# Table of density of states near the Fermi level and defect formation energy for point defects in crystals that contain lead

This table gives density of states near the Fermi level and defect formation energy for 11 point defects in crystals that contain lead. None of these values are measured. They come from PBE calculations carried out in VASP.

| crystal | crystal structure | defect | DOS within 0.4 eV of the Fermi level (states/eV per atom) | defect formation energy (eV) |
|---|---|---|---|---|
| GePb | zinc blende | Ge-on-Pb antisite, cell of 32 atoms | 0.216 | -0.75 |
| InPt5Pb | P4/mmm | In-on-Pt antisite (12-fold site), cell of 28 atoms | 0.411 | -0.17 |
| Pd3Pb2As | R-3m | Pd-on-Pb antisite, cell of 24 atoms | 0.479 | 0.16 |
| Ba5Al5Pb | P-6m2 | Pb interstitial, cell of 34 atoms | 0.473 | 0.80 |
| Au4PbBi | F-43m | Pb vacancy, cell of 23 atoms | 0.379 | 0.87 |
| Ge7Pb | P3m1 | Ge interstitial, cell of 33 atoms | 0.198 | 0.92 |
| Pd2PbAs2 | P4/nmm | Pb-on-Pd antisite (5-fold site), cell of 30 atoms | 0.419 | 1.51 |
| Ge3Pb | P-4m2 | Pb vacancy, cell of 31 atoms | 0.314 | 1.75 |
| Au2PbP2 | Cmcm | P vacancy, cell of 29 atoms | 0.321 | 1.85 |
| Si4Ge6SnPb | Pm | Ge vacancy (site 6 of 6), cell of 23 atoms | 0.239 | 2.08 |
| Ti2CdPb | I4/mmm | Cd interstitial, cell of 33 atoms | 0.959 | 3.84 |

Knowing the density of states near the Fermi level of a crystal in this table tells you little about its defect formation energy.

The defect energies given here are for neutral defects, with atoms exchanged with the pure elements.